Electron affinity, band gap and ionisation energy of films that contain hydrogen

The electron affinity, band gap and ionisation energy given below for 12 films that contain hydrogen were obtained from HSE06@PBE calculations performed with GPAW 26.7.0. Structural relaxation had been carried out with PBEsol before the present calculations.

```
crystal           crystal structure                              film  electron affinity (eV)  band gap (eV)  ionisation energy (eV)
CsHF2(100)                   I4/mcm                             9.2 Å                     0.9           8.34                   9.227
AlHO2(010)                     Pnma                             5.7 Å                     2.3           6.20                   8.548
Mg3H2Cl4(100)                I4/mmm                             3.6 Å                     2.9           5.44                   8.371
Mg3H2Br2Cl2(100)                  –            7 Å, Br at the surface                     2.7           5.36                   8.087
BaSrH2Cl2(100)                    –            9 Å, Sr at the surface                     1.2           5.13                   6.345
GaHO2(010)                     Pnma                             4.5 Å                     5.3           4.57                   9.861
NaHO(010)                    P2_1/m                             5.1 Å                     1.5           4.11                   5.650
KNa2H3S3(100)                     –            11 Å, K at the surface                     0.9           3.90                   4.800
Sr2MgH5Cl(10-10)                  –            9 Å, Cl at the surface                     1.4           3.32                   4.677
RbH(110)                  rock salt                             6.3 Å                     0.9           2.88                   3.769
YHSe(11-20)                   P-6m2                             9.5 Å                     2.7           2.52                   5.250
Si3GeH(010)                       –  13 Å, H-capped, H at the surface                     3.6           1.15                   4.742
```

In most cases, a crystal whose band gap is larger also has an ionisation energy that is higher. Mg3H2Cl4(100) and GaHO2(010) depart from this trend: Mg3H2Cl4(100) has the larger band gap (5.44 eV against 4.57 eV), yet its ionisation energy is lower (8.371 eV against 9.861 eV).